Here we look at 16 films with (110) faces. For each one the table gives surface energy, minimum direct gap, electron affinity and ionisation energy, calculated with PBEsol using the unnamed plane-wave code.

```
crystal        crystal structure    film  surface energy (J/m²)  minimum direct gap (eV)  electron affinity (eV)  ionisation energy (eV)
SnO2(110)                   Pbcn   3.7 Å                  1.147                      1.7                   5.997                   7.711
ThCl4(110)              I4_1/amd  14.9 Å                  0.287                      3.7                   4.466                   8.158
AlSb(110)            zinc blende  10.9 Å                  0.636                      1.1                   4.423                   4.865
GaP(110)             zinc blende  21.1 Å                  0.893                      1.6                   4.340                   5.295
Mg2SbN3(110)              Cmc2_1  15.4 Å                  1.676                      1.2                   4.304                   5.505
ThBaTe4(110)                C2/m   5.7 Å                  0.520                      1.1                   4.104                   5.115
PbSe(110)              rock salt  13.1 Å                  0.403                      0.8                   3.962                   4.703
GaPO4(110)                C222_1   5.0 Å                  0.497                      4.5                   3.905                   8.361
GaAlN2(110)               P4/mmm  16.6 Å                  1.236                      1.5                   3.572                   4.399
ZnTe(110)            zinc blende  13.0 Å                  0.335                      1.7                   3.479                   5.143
MgZnTe2(110)               I-42d  15.5 Å                  0.346                      2.0                   3.474                   5.493
Pb2SeS(110)                 P4mm  12.3 Å                  0.237                      1.0                   3.449                   4.429
MgZnO2(110)               P4/mmm  17.0 Å                  0.867                      2.7                   3.205                   4.555
Ba2Sn3O8(110)               C2/m   5.7 Å                  0.815                      2.2                   2.897                   4.921
YPO4(110)               I4_1/amd  12.2 Å                  0.947                      4.9                   2.492                   7.430
LiCl(110)              rock salt  14.3 Å                  0.373                      5.2                   1.490                   6.687
```

We find no clear trend connecting electron affinity and surface energy for these crystals.